Crystals that contain potassium, with calculated formation energy, static permittivity, minimum optical phonon frequency and refractive index

For 8 crystals that contain potassium we calculated the formation energy, static permittivity, minimum optical phonon frequency and refractive index with PBEsol, using Quantum ESPRESSO 7.5, and collected the results in the table below.

| crystal | structure | formation energy (eV/atom) | static relative permittivity | min. optical phonon at Γ (cm⁻¹) | long-wavelength refractive index |
|---|---|---|---|---|---|
| KIO3 | P2_1/m | -1.04 | 7 | 37.5 | 1.8 |
| RbKH2 | P4/mmm | -0.16 | 12 | 42.5 | 1.8 |
| KYMgN2 | P-4m2 | -0.73 | 13 | 44.9 | 2.2 |
| K4SnS4 | P-43m | -0.97 | 9 | 46.1 | 1.9 |
| KIF4 | I4/mcm | -2.03 | 6 | 55.8 | 1.5 |
| KClF4 | I4/mcm | -1.53 | 7 | 60.3 | 1.5 |
| K2BaS2 | P-3m1 | -1.46 | 10 | 82.2 | 2.0 |
| K2Te | antifluorite | -1.00 | 6 | 107.2 | 1.9 |

As a rule, the formation energy is higher where the static permittivity is higher. This is a tendency, not a strict law. KClF4 and K2Te go against this tendency. KClF4 has the higher static permittivity of the two (7 against 6), yet its formation energy (-1.53 eV/atom) is lower than that of K2Te (-1.00 eV/atom).